# Bromine-doped crystals: substitution energy and distance to the site's neighbours

The following table covers 10 bromine-doped crystals. Their substitution energy and distance to the site's neighbours are not measured values but results of PBE calculations that I carried out with the unnamed plane-wave code.

```
crystal          crystal structure                                                                defect  substitution energy (eV)  mean distance to neighbours (Å)
Mo6SnS8                        R-3                                            Br-doped, cell of 30 atoms                      0.36                           2.5768
GaSe                             –                                     Br-doped, sheet, cell of 36 atoms                      1.14                           2.6891
LaMo6S8                        R-3                                            Br-doped, cell of 30 atoms                      0.71                           2.6921
GaCuSeS                         Cc  Br-doped, +0.75% biaxial strain in the (001) plane, cell of 32 atoms                      1.42                           2.7024
Bi3SbTe3Se3                      –                                     Br-doped, sheet, cell of 20 atoms                      0.00                           3.0922
AuGe2SbTe5                    P3m1                                            Br-doped, cell of 36 atoms                     -0.67                           3.1090
GeSnSb2Te5                      Cm                                            Br-doped, cell of 36 atoms                     -0.84                           3.1667
Bi2Sb2As2Te7Se2                  –                                     Br-doped, sheet, cell of 30 atoms                     -0.21                           3.2507
InBTeF4                      F-43m                                            Br-doped, cell of 28 atoms                     -1.44                           3.2813
ZrGeTe                      P4/nmm                                            Br-doped, cell of 24 atoms                     -0.04                           3.2889
```

The table shows a general trend of smaller distances to the site's neighbours in crystals with higher substitution energies. Br-doped GaCuSeS does not fit this tendency: its substitution energy is higher than that of Br-doped Mo6SnS8 (1.42 eV against 0.36 eV), yet its distance to the site's neighbours is larger (2.7024 Å against 2.5768 Å). Br-doped ZrGeTe and Br-doped GeSnSb2Te5 form another exception. In my results the substitution energy of Br-doped ZrGeTe is -0.04 eV and that of Br-doped GeSnSb2Te5 is -0.84 eV, making it the higher substitution energy of the two. The distance to the site's neighbours of Br-doped ZrGeTe, however, is 3.2889 Å, which is larger than the 3.1667 Å found for Br-doped GeSnSb2Te5. At 3.2889 Å, the distance to the site's neighbours of Br-doped ZrGeTe is the largest in the set. The smallest distance to the site's neighbours belongs to Br-doped Mo6SnS8, with 2.5768 Å. Crystals that contain tellurium, of which there are 6, average 3.1981 Å in distance to the site's neighbours, while the others average 2.6651 Å.

Each defect is neutral, and its energy is stated for atoms exchanged with the pure elements.